# Calculated change in volume per atom, substitution energy and distance to the site's neighbours of point defects in crystals that contain antimony

We report here the change in volume per atom, substitution energy and distance to the site's neighbours of 17 point defects in crystals that contain antimony, as calculated at the MACE-MPA-0 level in MACE 0.3.16.

| crystal | crystal structure | defect | change in volume (%) | substitution energy (eV) | mean distance to neighbours (Å) |
|---|---|---|---|---|---|
| AlGaInSb3 | Pmm2 | Si-doped, cell of 24 atoms | -2.0 | 1.0 | 2.51 |
| In7Sb2As5 | C2/m | S-doped, cell of 28 atoms | -1.6 | -1.1 | 2.87 |
| Zr2Rh2BiSb | R3m | Se-doped, cell of 24 atoms | -1.2 | 0.3 | 2.74 |
| Ga2In3Sb3As2 | Cm | Si-doped, cell of 30 atoms | -0.9 | 0.8 | 2.48 |
| AlIn4Sb5 | Cm | Ge-doped, cell of 30 atoms | -0.8 | 0.8 | 2.75 |
| Al2SbAs | P3m1 | P-doped, cell of 36 atoms | -0.7 | -0.1 | 2.43 |
| Ga4SbAsP2 | R3m | Si-doped, cell of 32 atoms | -0.5 | 0.9 | 2.38 |
| In4SbAsP2 | R3m | Ge-doped, cell of 32 atoms | -0.2 | 1.1 | 2.65 |
| Al2In3Sb4As | Cm | Cd-doped, cell of 30 atoms | -0.1 | 0.1 | 2.80 |
| Ga4GeSb2Se | I-42m | Sn-doped, cell of 40 atoms | 0.0 | 0.5 | 2.65 |
| Al2GaInSb4 | Cm | Cd-doped, cell of 32 atoms | 0.1 | 0.2 | 2.83 |
| Ga4SbAs2P | R3m | Te-doped, cell of 32 atoms | 0.2 | -0.4 | 2.71 |
| AlGa2In3Sb6 | P3m1 | Sn-doped, cell of 36 atoms | 0.3 | 0.5 | 2.85 |
| Al3Ga3SbAs5 | P3m1 | Sn-doped, cell of 48 atoms | 0.5 | 0.9 | 2.65 |
| Al2Ga2SbAs3 | Amm2 | Cd-doped, cell of 48 atoms | 1.1 | 0.6 | 2.67 |
| AlInSbN | R3m | O-doped, cell of 28 atoms | 1.3 | -2.9 | 1.78 |
| Al2Ga3Sb5 | R3m | Pb-doped, cell of 30 atoms | 2.0 | 0.8 | 2.92 |

Values of the distance to the site's neighbours range from 1.78 Å for O-doped AlInSbN to 2.92 Å for Pb-doped Al2Ga3Sb5. Within this set, the substitution energy does not vary with the distance to the site's neighbours in any systematic way.

Only neutral defects are considered, and atoms are taken from or returned to the pure elements.